# Minimum direct gap and Poisson's ratio calculated for crystals of space group P-4m2

Using the unnamed code, we computed the minimum direct gap and Poisson's ratio of 18 crystals of space group P-4m2 at the PBEsol level. The results are listed in the table.

| crystal | minimum direct gap (eV) | Poisson's ratio |
|---|---|---|
| KMgScN2 | 2.4 | 0.300 |
| Ga3CuP2Te2 | 0.3 | 0.280 |
| Ga3CuP2Se2 | 0.4 | 0.282 |
| Zn6SeS5 | 1.8 | 0.308 |
| Al3CuP2S2 | 1.2 | 0.306 |
| Ca2CdSe2F2 | 2.0 | 0.292 |
| Ga3CuP2S2 | 0.7 | 0.282 |
| AlInAs2 | 0.6 | 0.283 |
| AlGa3Sb4 | 0.3 | 0.255 |
| Ga3AlAs4 | 0.7 | 0.249 |
| LiGa3As2Se2 | 0.7 | 0.281 |
| Cd6SeS5 | 0.9 | 0.369 |
| Al3CuP2Te2 | 0.5 | 0.301 |
| La2O3 | 2.2 | 0.323 |
| Al2GaInSb4 | 0.5 | 0.273 |
| Zn2SeS | 1.6 | 0.308 |
| InAlN2 | 1.1 | 0.296 |
| Y2O3 | 1.6 | 0.321 |

- The minimum direct gap and the Poisson's ratio are positively correlated: where the minimum direct gap is larger, the Poisson's ratio is usually higher too.
- Comparing KMgScN2 and Cd6SeS5 shows a deviation from this behaviour, since KMgScN2 combines a larger minimum direct gap (2.4 eV against 0.9 eV) with a Poisson's ratio that is lower (0.300 against 0.369).
- A similar inversion also appears for Ga3AlAs4 relative to Ga3CuP2Se2: its minimum direct gap is larger (0.7 eV against 0.4 eV), while its Poisson's ratio of 0.249 is lower than the value of 0.282 obtained for Ga3CuP2Se2.
- Values of the Poisson's ratio span the interval between 0.249, found for Ga3AlAs4, and 0.369, found for Cd6SeS5.
- The 7 crystals that contain gallium have a mean Poisson's ratio of 0.272, compared with 0.310 for the remaining crystals.